Computed mean nearest-neighbour distance and formation energy of selected crystals of space group P3m1

For 13 crystals of space group P3m1, the mean nearest-neighbour distance and formation energy were computed with r2SCAN, using VASP 6.6.1. The results are given in the table.

```
crystal	mean nearest-neighbour distance (Å)	formation energy (eV/atom)
HfV2SiC4	1.9381	-0.1443
TaNbCr2C2	2.0484	-0.1991
GaB2P3	2.0497	-0.2480
Ga5SbAs2N4	2.0536	-0.2307
Ti3V3Al2C4	2.1781	-0.7780
Zr2WMo3N6	2.1950	-0.7819
Nb5MoP3C3	2.3018	-0.5830
Si7Ge9	2.3936	0.0193
Zn3SiSe	2.4426	-0.0058
Al3SbAs2	2.4918	-0.4659
VMoAs2	2.5079	-0.3942
TiAl2Ag	2.7955	-0.0321
TiAl	2.7977	-0.1087
```

Si7Ge9 has the highest formation energy in the table (0.0193 eV/atom), and Zr2WMo3N6 the lowest (-0.7819 eV/atom). Sorting the table by formation energy does not bring the mean nearest-neighbour distance into any recognizable order.